Summary of band gap on the k-point mesh and net spin moment per atom in crystals of space group P2/c

The table lists the band gap on the k-point mesh and net spin moment per atom of 9 crystals of space group P2/c, calculated with r2SCAN in VASP 6.6.1. Structural relaxation was done separately, with PBE+U. Zero stands for any gap under 0.1 eV.

| crystal | gap on the k-point mesh (eV) | net moment per atom (μB) |
|---|---|---|
| Li2Mn3AlO8 | 0.4 | 0.714 |
| Rb2VMnF8 | 0.0 | 0.500 |
| Na2MnCoO4 | 0.5 | 0.375 |
| RbV2MnO7 | 0.4 | 0.364 |
| CsV2CrO7 | 1.5 | 0.273 |
| Na4Cr2Tl2O7 | 1.1 | 0.267 |
| CsV2CoO7 | 1.5 | 0.000 |
| CsV2InO7 | 2.5 | 0.000 |
| FeWO4 | 0.5 | 0.000 |

Mean net spin moment per atom: 0.488 μB for the 4 crystals that contain manganese, 0.108 μB for the others. Crystals with a larger band gap on the k-point mesh tend to have a smaller net spin moment per atom. CsV2CrO7 runs against this trend: its band gap on the k-point mesh is larger than that of FeWO4 (1.5 eV against 0.5 eV), yet its net spin moment per atom, at 0.273 μB, is larger than the 0.000 μB of FeWO4.